Results for films with (010) faces: mean nearest-neighbour distance and surface energy

Calculations with MACE-MPA-0+D3(BJ) in MACE gave the mean nearest-neighbour distance and surface energy of the 8 films with (010) faces listed here.

| crystal | crystal structure | film | mean nearest-neighbour distance (Å) | surface energy (J/m²) |
|---|---|---|---|---|
| MgZnO2(010) | Pmc2_1 | 16.8 Å | 1.9545 | 1.56 |
| ScAlN2(010) | C2/m | 7.6 Å | 2.0257 | 3.05 |
| CdSbS2Br(010) | C2/m | 5.9 Å | 2.5681 | 0.64 |
| Zn2NCl(010) | Pna2_1 | 10.9 Å | 2.0020 | 0.91 |
| HfO2(010) | P2_1/c | 5.2 Å | 1.9816 | 2.77 |
| ZrO2(010) | P2_1/c | 5.2 Å | 2.0023 | 2.53 |
| TaInO4(010) | P2/c | 11.6 Å | 1.9616 | 1.07 |
| HfTiO4(010) | P2_12_12 | 5.1 Å | 1.8799 | 1.27 |

The largest mean nearest-neighbour distance was found for CdSbS2Br(010), at 2.5681 Å. The smallest mean nearest-neighbour distance belonged to HfTiO4(010), at 1.8799 Å. No clear relation between surface energy and mean nearest-neighbour distance was seen in this table.